Calculated values (PBEsol, VASP) of the density and minimum direct gap are tabulated for 6 crystals of three elements. Mean atomic masses are taken from the formulas, not from the calculations.

| crystal | density (g/cm³) | minimum direct gap (eV) | mean atomic mass (u) |
|---|---|---|---|
| AlGaS3 (Cm) | 3.4 | 1.31 | 38.6 |
| Y3CCl5 (P-62m) | 3.7 | 0.94 | 50.7 |
| Mg3SbN (Pm-3m) | 4.2 | 0.93 | 41.7 |
| HfP2S6 (Fdd2) | 3.0 | 2.32 | 48.1 |
| AlGaO3 (I4/mcm) | 5.1 | 0.55 | 28.9 |
| HfCdO3 (Pnma) | 9.2 | 2.44 | 67.8 |

Where the minimum direct gap is larger, the mean atomic mass is mostly higher too. Against the tendency, the mean atomic mass of AlGaS3 is lower than that of Y3CCl5 (38.6 u against 50.7 u), although AlGaS3 has the larger minimum direct gap (1.31 eV against 0.94 eV). The minimum direct gap ranges from 0.55 eV for AlGaO3 to 2.44 eV for HfCdO3.